A table of point defects in crystals that contain platinum and their maximum gap near the Fermi level and defect formation energy

Below you will find 8 point defects in crystals that contain platinum, each with its maximum gap near the Fermi level and defect formation energy. These numbers were calculated, not measured: the method is r2SCAN, and the program is VASP.

\begin{tabular}{lrrrr}
\hline
crystal & crystal structure & defect & max. gap near the Fermi level (eV) & defect formation energy (eV) \\
\hline
K2PtCl4 & P4/mmm & K vacancy, cell of 27 atoms & 2.1 & 4.599 \\
ZrTiPt2Sn2 & R3m & Pt-on-Zr antisite, cell of 24 atoms & 0.5 & 4.345 \\
YPtBi & half-Heusler & B interstitial, cell of 25 atoms & 0.2 & 3.900 \\
KPt2Se3 & R-3m & K vacancy, cell of 23 atoms & 1.0 & 3.170 \\
Pt2SnSe3S3 & – & S vacancy (site 3 of 3), sheet, cell of 26 atoms & 0.8 & 2.322 \\
Cs2PtC2 & P-3m1 & Cs vacancy, cell of 29 atoms & 1.4 & 1.807 \\
KPt2S3 & R-3m & Pt interstitial, cell of 25 atoms & 1.0 & 0.856 \\
PdPt3S4 & Fmmm & Pd-on-Pt antisite (site 2 of 2), cell of 24 atoms & 0.3 & 0.135 \\
\hline
\end{tabular}

For this set of crystals, there is no clear link between the defect formation energy and the maximum gap near the Fermi level. The defects are neutral. Their energies assume that atoms are exchanged with the pure elements.